### Table of elastic constant C44, bulk modulus, Debye temperature and elastic constant C11 for crystals of three elements

The following table gathers 17 crystals of three elements, together with their elastic constant C44, bulk modulus, Debye temperature and elastic constant C11 as calculated at the SevenNet-0 level in SevenNet 0.13.0.

| crystal | structure | C44 (GPa) | bulk modulus (GPa) | elastic Debye temperature (K) | C11 (GPa) |
|---|---|---|---|---|---|
| Al2GaN3 | P3m1 | 83.05 | 194.60 | 719.27 | 359.85 |
| AlInO3 | R3m | 91.36 | 178.56 | 550.57 | 272.05 |
| ReMoO6 | P4mm | 51.70 | 150.75 | 509.72 | 281.15 |
| ZnCo3C | Pm-3m | 70.75 | 205.54 | 474.29 | 325.44 |
| HfWN2 | P-3m1 | 82.13 | 410.58 | 409.05 | 553.53 |
| MnFe2Ni9 | P-3m1 | 50.21 | 179.75 | 389.28 | 274.04 |
| HfGeN2 | P4/mmm | 36.81 | 229.70 | 388.30 | 332.15 |
| Co4NiGe | P-6m2 | 27.01 | 188.71 | 365.67 | 289.95 |
| TiMo2N | P6_3/mmc | 27.72 | 239.53 | 323.54 | 314.00 |
| CaMgGe | half-Heusler | 17.28 | 40.91 | 306.36 | 81.97 |
| Cd4HgO5 | I4/m | 42.47 | 128.33 | 287.65 | 170.48 |
| GaIn3P4 | P-43m | 30.16 | 59.01 | 282.14 | 91.01 |
| Al2NiPt | I4/mmm | 39.47 | 159.59 | 217.92 | 202.47 |
| SiPbO4 | F-43m | 18.08 | 57.27 | 217.00 | 65.43 |
| FeNi2Pt12 | I4/m | 72.72 | 219.72 | 210.32 | 272.21 |
| Zr3Hf4Al | P-6m2 | 15.22 | 99.10 | 139.95 | 118.22 |
| CuBiTe2 | P-4m2 | 2.55 | 39.86 | 87.18 | 51.43 |

Of all the crystals here, Al2GaN3 has the highest Debye temperature (719.27 K), while CuBiTe2 has the lowest (87.18 K). Crystals with a higher Debye temperature tend to have a higher elastic constant C11 as well. Not every pair follows the trend. Compare AlInO3 and HfGeN2: the Debye temperature is 550.57 K for AlInO3 and 388.30 K for HfGeN2, while the elastic constant C11 is 272.05 GPa and 332.15 GPa, so here the elastic constant C11 is lower for the crystal whose Debye temperature is higher. The 4 crystals that contain nitrogen have a mean Debye temperature of 460.04 K, while the others average 310.62 K.